# Table of crystals of four elements with their computed elastic constant C12, band gap and volume per atom

The table below lists 12 crystals of four elements with their elastic constant C12, band gap and volume per atom. All of these values come from rVV10 calculations run in the unnamed plane-wave code.

```
crystal      structure  C12 (GPa)  band gap (eV)  volume per atom (Å³)
PbBi2Te2S2        R-3m         23           0.28                  31.3
Cr2SiGeTe6          R3         24           0.36                  28.7
Zr2TeSe2S         P3m1         42           0.00                  26.7
Hf2TeSe2S         P3m1         21           0.00                  26.3
HfSnSeS3          P3m1         29           0.52                  24.1
Cr2SiGeSe6          R3         31           0.71                  22.9
Mo4Te3Se3S2       P3m1         42           0.00                  22.4
WSnSe2S2          P3m1         33           0.00                  22.4
WMoTe2S2         P-6m2         54           0.00                  22.2
Pt2TeSe2S         P3m1         52           0.00                  22.2
VW3Se2S6          P3m1         50           0.00                  19.1
TiSnPb2O6         P4mm        101           1.14                  14.5
```

The elastic constant C12 is highest for TiSnPb2O6 (101 GPa) and lowest for Hf2TeSe2S (21 GPa). As a rough pattern, crystals with a larger volume per atom tend to have a lower elastic constant C12, though not every pair follows it. One pair that breaks the pattern is Zr2TeSe2S and Cr2SiGeSe6. The volume per atom of Zr2TeSe2S is 26.7 Å³ and that of Cr2SiGeSe6 is 22.9 Å³, yet the elastic constant C12 of Zr2TeSe2S, 42 GPa, is higher than the 31 GPa of Cr2SiGeSe6.